Calculated shear modulus and elastic constant C12 for elemental crystals

Calculations with optB86b-vdW in VASP 6.6.1 were carried out for 13 elemental crystals, and the resulting shear modulus and elastic constant C12 are collected in the table.

```
crystal  structure  shear modulus (GPa)  C12 (GPa)
Nb             bcc                29.23        141
Ru             fcc               189.34        244
Mn             bcc                61.68        282
Ge          I4/mmm                29.40         39
Sn        P6_3/mmc                21.34         28
Si         diamond                61.99         60
C          diamond               514.87        131
Ru             hcp               207.57        194
Ge        P6_3/mmc                40.71         35
Na             bcc                 2.69          7
Sn         diamond                20.46         30
Mo             bcc               120.86        170
Ge         diamond                41.67         40
```

Where a crystal has a higher elastic constant C12 than another, its shear modulus is in most cases higher as well. A counterexample is given by Mn and C. Although Mn has the higher elastic constant C12 (282 GPa against 131 GPa), a lower shear modulus is obtained for it (61.68 GPa against 514.87 GPa).